## Calculated surface energy and density of states near the Fermi level of films with (110) faces

Calculations with PBEsol in FLEUR gave the surface energy and density of states near the Fermi level of the 11 films with (110) faces shown below.

```
crystal,crystal structure,film,surface energy (J/m²),DOS within 0.2 eV of the Fermi level (states/eV per atom)
Fe(110),bcc,9.9 Å,2.92,1.155
AlRu(110),CsCl type,12.6 Å,2.57,0.927
AlCo(110),CsCl type,8.0 Å,2.46,0.724
HfW(110),CsCl type,7.0 Å,2.38,1.341
PdRh(110),P4/mmm,11.5 Å,2.33,1.856
AlGaIrRu(110),P4mm,8.5 Å,2.23,0.742
WGe2(110),I4/mmm,14.0 Å,1.94,0.589
Al3Rh(110),P4/mmm,6.0 Å,1.67,0.632
Zn2NiCu(110),Pmmm,6.3 Å,1.47,0.452
InP(110),rock salt,5.8 Å,0.87,0.640
LiZn(110),CsCl type,17.2 Å,0.67,0.344
```

The surface energy and the density of states near the Fermi level broadly increase together across the table. AlRu(110) and PdRh(110) depart from this. AlRu(110) has the higher surface energy (2.57 J/m² against 2.33 J/m²), yet its density of states near the Fermi level is lower (0.927 states/eV per atom against 1.856 states/eV per atom). At the two ends of the range in density of states near the Fermi level stand PdRh(110), with 1.856 states/eV per atom, and LiZn(110), with 0.344 states/eV per atom.